Table of Debye temperature and lattice parameter a for crystals of space group F-43m

For 9 crystals of space group F-43m, the Debye temperature and lattice parameter a were computed with GFN1-xTB using tblite 0.8.0, and the results are collected in the following table.

<table>
<tr><th>crystal</th><th>elastic Debye temperature (K)</th><th>a (Å)</th></tr>
<tr><td>Al6GaBP8</td><td>470.52</td><td>10.925</td></tr>
<tr><td>Si7PbC8</td><td>762.90</td><td>9.122</td></tr>
<tr><td>MgGa4CdO8</td><td>349.74</td><td>8.656</td></tr>
<tr><td>MgZnGa4O8</td><td>400.25</td><td>8.593</td></tr>
<tr><td>Si4GePbN8</td><td>724.46</td><td>8.280</td></tr>
<tr><td>ZrSi4GeN8</td><td>705.82</td><td>8.178</td></tr>
<tr><td>ZrSi5N8</td><td>755.63</td><td>8.142</td></tr>
<tr><td>Si5SnN8</td><td>830.40</td><td>8.085</td></tr>
<tr><td>TiSi4GeN8</td><td>857.60</td><td>8.054</td></tr>
</table>

The Debye temperatures roughly run against the lattice parameters a, with the lower Debye temperatures found mostly among the crystals of larger lattice parameter a. Compare Si7PbC8 and ZrSi4GeN8: the lattice parameter a is larger for Si7PbC8 (9.122 Å against 8.178 Å), whereas the Debye temperature of Si7PbC8 is higher (762.90 K against 705.82 K). This does not follow the tendency. Similarly, the results for Al6GaBP8 and MgGa4CdO8 do not fit the tendency. With 10.925 Å and 8.656 Å, respectively, the lattice parameter a is larger for Al6GaBP8, but the Debye temperature of Al6GaBP8, 470.52 K, is higher than that of MgGa4CdO8, 349.74 K. For the subset of 6 crystals that contain silicon, the average Debye temperature amounts to 772.80 K, whereas the other crystals average 406.84 K. The Debye temperatures range from 349.74 K for MgGa4CdO8 to 857.60 K for TiSi4GeN8.